### Calculated distance to the site's neighbours and change in volume per atom for zirconium-doped crystals

I used SevenNet with SevenNet-0 to calculate the distance to the site's neighbours and change in volume per atom of the 14 zirconium-doped crystals in this table.

| crystal | crystal structure | defect | mean distance to neighbours (Å) | change in volume (%) |
|---|---|---|---|---|
| LiPb2BiO6 | R3 | Zr-doped, cell of 30 atoms | 2.136 | -0.5 |
| ScP | rock salt | Zr-doped, cell of 32 atoms | 2.669 | -0.2 |
| HgTe | zinc blende | Zr-doped, cell of 32 atoms | 2.792 | 0.3 |
| ScFe2 | cubic Laves | Zr-doped, cell of 24 atoms | 2.918 | 0.5 |
| HfO2 | P2_1/c | Zr-doped, cell of 24 atoms | 2.179 | 0.6 |
| Nb | bcc | Zr-doped, cell of 32 atoms | 2.937 | 0.6 |
| Hf3GeO8 | P-43m | Zr-doped, cell of 24 atoms | 2.243 | 0.6 |
| Ba2TaBiO6 | R-3 | Zr-doped, cell of 40 atoms | 2.123 | 0.7 |
| TaNb3C4 | Pm-3m | Zr-doped, cell of 32 atoms | 2.301 | 1.0 |
| NbCo2 | cubic Laves | Zr-doped, cell of 24 atoms | 2.872 | 1.1 |
| TiNbCo4 | F-43m | Zr-doped, cell of 24 atoms | 2.861 | 1.3 |
| V | bcc | Zr-doped, cell of 32 atoms | 2.742 | 1.4 |
| TiAlO3 | R-3 | Zr-doped, cell of 40 atoms | 2.130 | 1.7 |
| TaNbO5 | Pm | Zr-doped, cell of 28 atoms | 2.105 | 2.0 |

The distance to the site's neighbours ranges from 2.105 Å for Zr-doped TaNbO5 to 2.937 Å for Zr-doped Nb. I see no clear relation between change in volume per atom and distance to the site's neighbours in this table. Among the entries, 6 crystals contain oxygen. Their mean distance to the site's neighbours is 2.153 Å, while the others average 2.761 Å.